Here we collect the band gap and mean nearest-neighbour distance of 9 crystals of space group F-43m that contain oxygen. The values come from calculations with PBEsol, run in VASP. The mean atomic mass is set by the formula of each crystal. The calculations do not affect it.

| crystal | band gap (eV) | mean nearest-neighbour distance (Å) | mean atomic mass (u) |
|---|---|---|---|
| BaZrSnPbO6 | 3.07 | 2.23 | 65.05 |
| SrZrSnPbO6 | 3.17 | 2.21 | 60.07 |
| CaZrSnPbO6 | 3.21 | 2.20 | 55.32 |
| SrHfNbPbO6 | 0.00 | 2.18 | 66.22 |
| KSrZrNbO6 | 2.33 | 2.17 | 40.68 |
| MgZnIr4O8 | 0.66 | 2.05 | 70.47 |
| ZnCuRh4O8 | 0.00 | 2.01 | 47.75 |
| MgZnO2 | 1.65 | 1.97 | 30.42 |
| MgTi4FeO8 | 0.00 | 1.97 | 28.54 |

In the series CaZrSnPbO6 2.20 Å, SrZrSnPbO6 2.21 Å, BaZrSnPbO6 2.23 Å, one element moves down its group. The mean nearest-neighbour distance increases with each step. There is a trend between the mean nearest-neighbour distance and the band gap. Crystals with a larger mean nearest-neighbour distance mostly show a larger band gap. SrHfNbPbO6 and MgZnO2 break the pattern. The mean nearest-neighbour distance is 2.18 Å for SrHfNbPbO6 and 1.97 Å for MgZnO2. The band gap is 0.00 eV for SrHfNbPbO6 and 1.65 eV for MgZnO2, so that of SrHfNbPbO6 is smaller. This is not the only exception. For BaZrSnPbO6 and CaZrSnPbO6, the mean nearest-neighbour distance is 2.23 Å and 2.20 Å, so BaZrSnPbO6 has the larger mean nearest-neighbour distance. The band gap is 3.07 eV for BaZrSnPbO6 and 3.21 eV for CaZrSnPbO6, so the band gap of BaZrSnPbO6 is smaller. SrHfNbPbO6 and KSrZrNbO6 have nearly the same mean nearest-neighbour distance, 2.18 Å and 2.17 Å. Their band gap differs clearly: 0.00 eV against 2.33 eV.